The table lists the surface energy and work function of 19 films with (100) faces that contain molybdenum, calculated with r2SCAN in the unnamed code.

| crystal | crystal structure | film | surface energy (J/m²) | work function (eV) |
|---|---|---|---|---|
| TiMoN(100) | Imma | 8.3 Å | 2.09 | 3.45 |
| WMo8(100) | I4/mmm | 9.4 Å | 3.46 | 3.76 |
| Ti2Mo5(100) | C2/m | 9.8 Å | 2.74 | 3.79 |
| TaMo(100) | Cmmm | 11.3 Å | 3.48 | 3.83 |
| Ti2Mo2CN(100) | I-4m2 | 8.5 Å | 2.01 | 3.88 |
| HfTiMo2Si4(100) | C2/m | 18.8 Å | 2.23 | 3.90 |
| CoMo2S4(100) | C2/m | 11.3 Å | 2.52 | 3.92 |
| Ta2Mo2CN(100) | I-4m2 | 8.7 Å | 2.17 | 4.00 |
| Nb2Mo3(100) | C2/m | 6.5 Å | 3.25 | 4.00 |
| TiMo8(100) | I4/mmm | 9.4 Å | 3.63 | 4.11 |
| WMoSi4(100) | Cmmm | 9.0 Å | 2.36 | 4.25 |
| Mo2SiGe(100) | P2_1 | 14.8 Å | 1.93 | 4.35 |
| VMoC(100) | I-4m2 | 6.2 Å | 2.27 | 4.39 |
| Al6CuIrMo(100) | I4mm | 6.0 Å | 1.48 | 4.40 |
| Ag2Mo3(100) | C2/m | 6.8 Å | 2.87 | 4.41 |
| W2MoSi6(100) | C2/m | 15.6 Å | 2.61 | 4.56 |
| WMo(100) | C2/m | 8.9 Å | 3.28 | 4.74 |
| Ni4Mo(100) | I4/m | 8.5 Å | 3.07 | 4.80 |
| Al3Ru4Mo(100) | I4/mmm | 10.6 Å | 2.64 | 4.88 |

The extremes of work function are Al3Ru4Mo(100) with 4.88 eV and TiMoN(100) with 3.45 eV. The surface energy and the work function appear unrelated for these crystals. Averaged over the 5 crystals that contain titanium, the work function is 3.83 eV, against 4.31 eV for the rest.